**Volume per atom, net spin moment per atom and formation energy of crystals that contain gallium**

Using VASP with PBE+U, the volume per atom, net spin moment per atom and formation energy were calculated for 12 crystals that contain gallium, and the results are collected in the table below. The mean atomic mass is included for comparison. It is found from the formula rather than from the calculations.

<table>
<tr><th>crystal</th><th>mean atomic mass (u)</th><th>volume per atom (Å³)</th><th>net moment per atom (μB)</th><th>formation energy (eV/atom)</th></tr>
<tr><td>Ba2VGaO6 (Fm-3m)</td><td>49.13</td><td>12.72</td><td>0.000</td><td>-2.734</td></tr>
<tr><td>Gd3Ga3CoPd2 (P-6)</td><td>105.85</td><td>19.72</td><td>2.429</td><td>-0.687</td></tr>
<tr><td>Gd4Ga6Ir7 (Im-3m)</td><td>140.76</td><td>17.91</td><td>1.671</td><td>-0.705</td></tr>
<tr><td>Mn4GaFeO7 (P6_3/mmc)</td><td>35.18</td><td>12.82</td><td>0.000</td><td>-1.892</td></tr>
<tr><td>Mn2Ga2Bi2O9 (Pbam)</td><td>54.08</td><td>14.14</td><td>0.000</td><td>-1.977</td></tr>
<tr><td>EuZn2GaGe (P4/nmm)</td><td>85.01</td><td>20.28</td><td>1.404</td><td>-0.412</td></tr>
<tr><td>GdGa2Fe4 (Pnnm)</td><td>74.30</td><td>15.16</td><td>0.061</td><td>-0.199</td></tr>
<tr><td>Ca2VGaO6 (Fm-3m)</td><td>29.68</td><td>11.28</td><td>0.000</td><td>-2.742</td></tr>
<tr><td>EuZnGa3 (Pm-3m)</td><td>85.30</td><td>20.66</td><td>0.474</td><td>-0.291</td></tr>
<tr><td>NaMnGaF6 (P-31c)</td><td>29.07</td><td>12.82</td><td>0.556</td><td>-2.983</td></tr>
<tr><td>Gd2Ga10Ni (I4/mmm)</td><td>82.34</td><td>18.92</td><td>0.000</td><td>-0.375</td></tr>
<tr><td>Ba2GaFeF9 (P2_1)</td><td>43.94</td><td>15.60</td><td>0.308</td><td>-3.474</td></tr>
</table>

Looking at the volume per atom, the two ends of the range are EuZnGa3 with 20.66 Å³ and Ca2VGaO6 with 11.28 Å³. On the whole, the volume per atom tends to be larger where the mean atomic mass is higher.

Gd4Ga6Ir7 and EuZn2GaGe go against this tendency. Gd4Ga6Ir7 has the higher mean atomic mass of the two (140.76 u against 85.01 u), but its volume per atom (17.91 Å³) is smaller than that of EuZn2GaGe (20.28 Å³). For the crystals that contain oxygen, 4 in total, the mean volume per atom is 12.74 Å³. For the rest it is 17.63 Å³.